This table contains calculated values of volume per atom, density, bulk modulus and shear modulus for 11 crystals of space group Pmmm. The calculations used PET-OMat-S and were carried out in UPET. Calculations of this kind do not show whether all of these crystals can be made. Some of them exist only on paper.

```
crystal      volume per atom (Å³)  density (g/cm³)  bulk modulus (GPa)  shear modulus (GPa)
Ta3Ge5                     17.100           10.997              138.00                 62.7
HfTaSi2                    16.670           10.350              150.27                 63.5
TiTaSiGe                   16.095            8.499              144.64                 54.1
NiPtW2                     14.587           17.686              256.91                 86.9
Al4NiCu2Pt                 13.352            7.599              140.17                 44.0
MnCoNi3Pt3                 13.026           13.947              173.96                 91.2
MnFe2Ni5Ir4                12.419           13.694              182.76                109.1
HfNbVIrO8                  11.774            7.552              212.90                 85.7
Fe2Ni5Pt                   11.735           10.617              172.75                 92.6
Fe7Co                      10.626            8.788               35.82                 79.3
NbAlB4                      8.963            5.037              235.27                146.1
```

Crystals with a higher bulk modulus mostly have a higher shear modulus as well. Compare TiTaSiGe (bulk modulus 144.64 GPa, shear modulus 54.1 GPa) with Fe7Co (bulk modulus 35.82 GPa, shear modulus 79.3 GPa). Here the crystal with the higher bulk modulus has the lower shear modulus. The highest shear modulus in the table belongs to NbAlB4 (146.1 GPa), the lowest to Al4NiCu2Pt (44.0 GPa). Splitting the table into the 3 crystals that contain tantalum and the remainder gives mean shear moduli of 60.1 GPa and 91.9 GPa, respectively.